# Crystals of space group R3m that contain antimony: formation energy, density and volume per atom

For 8 crystals of space group R3m that contain antimony, the formation energy, density and volume per atom given below were obtained from PBEsol calculations carried out in VASP. The mean atomic mass is included for reference. It is derived from the formula rather than from the calculations.

```
crystal      formation energy (eV/atom)  density (g/cm³)  volume per atom (Å³)  mean atomic mass (u)
ZnAlSbSe                         -0.359             4.69                 25.96                 73.27
ScSbO3                           -2.469             4.90                 14.55                 42.94
AlB3SbAs3                         0.207             4.95                 17.02                 50.74
GaIn4Sb2As3                      -0.142             5.60                 29.56                 99.73
AlGa6Sb4N3                        0.143             5.63                 20.52                 69.60
Ga3InBSb5                         0.115             5.69                 27.52                 94.36
SbAs                             -0.012             6.54                 24.95                 98.34
BiSb3                             0.002             7.67                 31.06                143.56
```

A higher density is, for most entries, accompanied by a higher mean atomic mass. AlB3SbAs3 and ZnAlSbSe run counter to this tendency. With 4.95 g/cm³, AlB3SbAs3 has a higher density than ZnAlSbSe with 4.69 g/cm³, but a lower mean atomic mass: 50.74 u compared with 73.27 u. The lower density of ZnAlSbSe compared with AlB3SbAs3, despite its heavier atoms, follows from its volume per atom of 25.96 Å³, against 17.02 Å³. Density being mean atomic mass over volume per atom, no other factor is involved. BiSb3 and ZnAlSbSe mark the two ends of the density range, at 7.67 g/cm³ and 4.69 g/cm³ respectively.